Calculated volume per atom, formation energy and density for crystals that contain mercury

For 18 crystals that contain mercury, the table gives the volume per atom, formation energy and density as calculated with PET-OMat-S+D3(BJ). The calculations were run in UPET 0.3.1. The mean atomic mass is given by the formula alone, so it is not a calculated result.

| crystal | structure | volume per atom (Å³) | formation energy (eV/atom) | mean atomic mass (u) | density (g/cm³) |
|---|---|---|---|---|---|
| Zn4Be2Cd3Hg3S12 | Cm | 21.235 | -0.6328 | 66.80 | 5.22 |
| CdCu4HgSi2Se8 | Pm | 22.166 | -0.2851 | 78.45 | 5.88 |
| ZnHgSeS | P3m1 | 24.234 | -0.4383 | 94.25 | 6.46 |
| MgZn3Hg2Se6 | P31m | 25.328 | -0.5554 | 91.29 | 5.98 |
| Hg7Se2S5 | R3m | 26.916 | -0.1770 | 123.03 | 7.59 |
| ZnHg2Se3 | I-4m2 | 27.070 | -0.3052 | 117.25 | 7.19 |
| CdHgSeS | R3m | 27.288 | -0.3942 | 106.01 | 6.45 |
| Cu2HgSiTe4 | Ama2 | 27.507 | -0.0122 | 108.27 | 6.54 |
| Hg3AsSe3SI | P6_3mc | 27.671 | -0.2317 | 119.17 | 7.15 |
| HgCl2 | Pnma | 27.785 | -0.8560 | 90.50 | 5.41 |
| Zn2CdHgTe2Se2 | Pmm2 | 28.532 | -0.3760 | 107.11 | 6.23 |
| Hg5TeSe4 | I-4m2 | 30.626 | -0.1354 | 144.64 | 7.84 |
| Hg4Te2SeS | P-42m | 31.355 | -0.1154 | 146.07 | 7.74 |
| HgPb3SeS3 | Pm | 31.429 | -0.3781 | 124.67 | 6.59 |
| HgPb3Se4 | Pm | 33.773 | -0.3149 | 142.26 | 6.99 |
| Hg8Te7Se | Pmm2 | 34.473 | -0.0915 | 161.06 | 7.76 |
| CdHg2Te3 | Imm2 | 35.045 | -0.1703 | 149.40 | 7.08 |
| HgPbI4 | P3m1 | 38.651 | -0.7260 | 152.56 | 6.55 |

The smallest volume per atom belongs to Zn4Be2Cd3Hg3S12, at 21.235 Å³. The largest belongs to HgPbI4, at 38.651 Å³. There is a general tendency for the mean atomic mass and the volume per atom to rise together, though not in every case. This does not hold for Hg7Se2S5 and HgCl2. Although Hg7Se2S5 has a higher mean atomic mass, 123.03 u against 90.50 u, its volume per atom of 26.916 Å³ is smaller than the 27.785 Å³ of HgCl2. If you separate the 3 crystals that contain lead from the others, the mean volume per atom comes to 34.618 Å³ for them and 27.815 Å³ for the rest.